**On the densities of states near the Fermi level of crystals that contain cobalt**

We calculated the densities of states near the Fermi level of 10 crystals that contain cobalt with PBEsol, using CP2K, and the results are given below. The structures had been relaxed beforehand with r2SCAN. The mean atomic mass was not a calculated result but followed from the formula.

| crystal | DOS within 0.2 eV of the Fermi level (states/eV per atom) | mean atomic mass (u) |
|---|---|---|
| Fe7Co (Fm-3m) | 1.1 | 56.23 |
| CoPtW2 (Pmm2) | 0.6 | 155.42 |
| ZrCo2 (cubic Laves) | 1.3 | 69.70 |
| CoPdAsP (Pmm2) | 0.6 | 67.81 |
| NbAl5Co4 (P4/mmm) | 0.5 | 46.35 |
| MnFe3Co2 (P-3m1) | 0.7 | 56.72 |
| LuCo5 (P6/mmm) | 1.5 | 78.27 |
| TaCo6W (P-6m2) | 1.0 | 89.80 |
| CoPdPt2Si4 (Pm) | 0.3 | 83.48 |
| Ti3Co2Cu (P4/mmm) | 1.2 | 54.17 |

The values showed no evident connection between density of states near the Fermi level and mean atomic mass. For density of states near the Fermi level, the extremes were LuCo5 at 1.5 states/eV per atom and CoPdPt2Si4 at 0.3 states/eV per atom.